On the minimum direct gap, formation energy and density of crystals of space group P3m1

This section records the minimum direct gap, formation energy and density calculated for 14 crystals of space group P3m1. All values came from rSCAN calculations carried out in VASP.

| crystal | minimum direct gap (eV) | formation energy (eV/atom) | density (g/cm³) |
|---|---|---|---|
| CaZnSe2 | 1.8 | -1.310 | 3.8 |
| LaYO3 | 4.9 | -3.800 | 6.1 |
| CdPbS2 | 2.1 | -0.589 | 5.3 |
| ScAl2InN4 | 2.1 | -1.242 | 4.4 |
| InAlSb2 | 0.8 | -0.233 | 5.0 |
| Ga3InN4 | 1.1 | -0.486 | 6.4 |
| CaZnSeS | 2.3 | -1.389 | 3.4 |
| HgSiPN | 0.3 | 0.071 | 6.6 |
| AlBN2 | 5.7 | -1.156 | 3.3 |
| AlInSbAs | 0.3 | -0.346 | 4.9 |
| Zn3SeS2 | 2.1 | -0.927 | 4.6 |
| AlGaSbAs | 0.7 | -0.323 | 4.7 |
| Al3As2P | 2.7 | -0.677 | 3.3 |
| In3As2P | 0.3 | -0.373 | 5.3 |

A lower formation energy was usually found in the crystals whose minimum direct gap was larger. This tendency did not hold for Al3As2P and CaZnSe2. Although Al3As2P had the larger minimum direct gap (2.7 eV against 1.8 eV), its formation energy of -0.677 eV/atom was higher than the -1.310 eV/atom of CaZnSe2. A further exception was InAlSb2: its minimum direct gap of 0.8 eV was larger than that of In3As2P (0.3 eV), yet its formation energy (-0.233 eV/atom) was higher than the -0.373 eV/atom found for In3As2P.